**Crystals that contain oxygen and their calculated volume per atom and formation energy**

The table below contains 15 crystals that contain oxygen, together with their volume per atom and formation energy as calculated in SevenNet with SevenNet-0. The mean atomic mass is not a result of the calculations, but follows directly from the formula.

```
crystal                volume per atom (Å³)  formation energy (eV/atom)  mean atomic mass (u)
NbSnPb2O6 (P4/mmm)                   14.051                     -1.6832                 72.20
Ba3SrTa2O9 (P-3m1)                   16.089                     -3.0296                 67.03
ZrTiPb2O6 (Imm2)                     14.034                     -2.3967                 64.95
Hf3NbO8 (Amm2)                       11.220                     -3.2106                 63.03
Ba3SrZr2Hf2O12 (I4mm)                14.965                     -3.3361                 61.55
PtRhO4 (Cmmm)                        11.127                     -0.6238                 60.33
Ba2TiSnO6 (P4mm)                     14.074                     -2.6908                 53.72
ZrHf2TiO8 (P1)                       11.575                     -3.3898                 52.01
Ba2Ti3PbO9 (P4/mmm)                  12.937                     -2.8599                 51.30
HfTiO4 (P4/mmm)                      10.133                     -3.1661                 48.39
La2ScTiO6 (R-3)                      12.951                     -3.3805                 46.66
La2LuAl3O9 (Cmmm)                    10.690                     -3.2791                 45.18
SrTiO3 (P6_3/mmc)                    12.678                     -3.1464                 36.70
Al2CuO4 (spinel)                      9.711                     -2.3189                 25.93
Li16Ta2N8O (R-3)                      9.835                     -0.9498                 22.26
```

The volume per atom is largest for Ba3SrTa2O9, at 16.089 Å³, and smallest for Al2CuO4, at 9.711 Å³. On the whole, a higher mean atomic mass goes together with a larger volume per atom in this table. The tendency does not hold for every pair. For PtRhO4, the mean atomic mass is higher than for La2ScTiO6 (60.33 u and 46.66 u), but the volume per atom is smaller (11.127 Å³ and 12.951 Å³). Among the crystals listed, 4 contain barium. Their mean volume per atom is 14.516 Å³, compared with 11.637 Å³ for the rest. These calculations say nothing about whether each crystal can be made. Some of them exist only on paper.